For 13 sheets that contain tin I ran r2SCAN+rVV10 calculations in VASP 6.6.1 to get the minimum direct gap, layer spacing, effective hole mass and energy above the bulk. The values are in the table.

| crystal | form | minimum direct gap (eV) | layer spacing (Å) | hole mass (mₑ) | energy above the bulk (J/m²) |
|---|---|---|---|---|---|
| SnPbTe2 | 2 layers | 0.80 | 6.334 | 0.1 | 0.5 |
| SnSe | 2 layers | 1.46 | 5.771 | 0.2 | 0.5 |
| PtSnSe4 | 3 layers | 0.99 | 5.956 | 0.4 | 0.3 |
| SnSe2 | 4 layers | 1.25 | 6.243 | 0.4 | 0.3 |
| SnSeS | 2 layers | 1.52 | 6.132 | 0.4 | 0.3 |
| Ge5Sn3Se4S4 | 2 layers | 0.88 | 11.043 | 0.4 | 0.5 |
| Sn2SeS3 | 3 layers | 1.27 | 6.064 | 0.5 | 0.3 |
| GeSn2Se3S3 | 2 layers | 0.69 | 6.098 | 0.5 | 0.3 |
| SnPS3 | 3 layers | 1.99 | 6.435 | 0.6 | 0.2 |
| NbSn2BiO6 | 2 layers | 2.51 | 6.673 | 0.7 | 0.3 |
| HfSnO3 | 2 layers | 3.66 | 6.830 | 0.7 | 0.2 |
| MgSnP2S6 | 2 layers | 2.51 | 6.571 | 0.9 | 0.2 |
| SnS2 | 5 layers | 2.06 | 5.974 | 2.7 | 0.3 |

SnS2 has the largest effective hole mass in the table (2.7 mₑ), and SnPbTe2 has the smallest effective hole mass (0.1 mₑ). Crystals with a higher energy above the bulk mostly have a smaller effective hole mass, though not in every case. SnS2 and SnPS3 do not fit the trend: energy above the bulk 0.3 J/m² against 0.2 J/m², yet effective hole mass 2.7 mₑ against 0.6 mₑ, so the effective hole mass of SnS2 is larger.